Calculated lattice parameter c and volume per atom of 8 crystals of space group I-4m2 that contain phosphorus (WC, GPAW).

```
crystal,c (Å),volume per atom (Å³)
SrLiGaP2,12.751,19.50
Ga2BAsP2,16.168,18.01
Al2BAsP2,16.283,17.99
Ga3As2P,16.824,22.18
In2BAsP2,17.384,20.79
Ga3Sb2P,17.656,25.69
In3AsP2,17.785,26.18
In3Sb2P,18.822,31.07
```

At 18.822 Å, the lattice parameter c of In3Sb2P is the largest lattice parameter c in the table. At 12.751 Å, that of SrLiGaP2 is the smallest lattice parameter c. In most cases a crystal with a larger lattice parameter c also has a larger volume per atom.

Compared with SrLiGaP2, Al2BAsP2 has the larger lattice parameter c (16.283 Å against 12.751 Å), yet its volume per atom of 17.99 Å³ is smaller than the 19.50 Å³ of SrLiGaP2. For the 3 crystals that contain indium, the lattice parameter c averages 17.997 Å. The remaining crystals average 15.936 Å.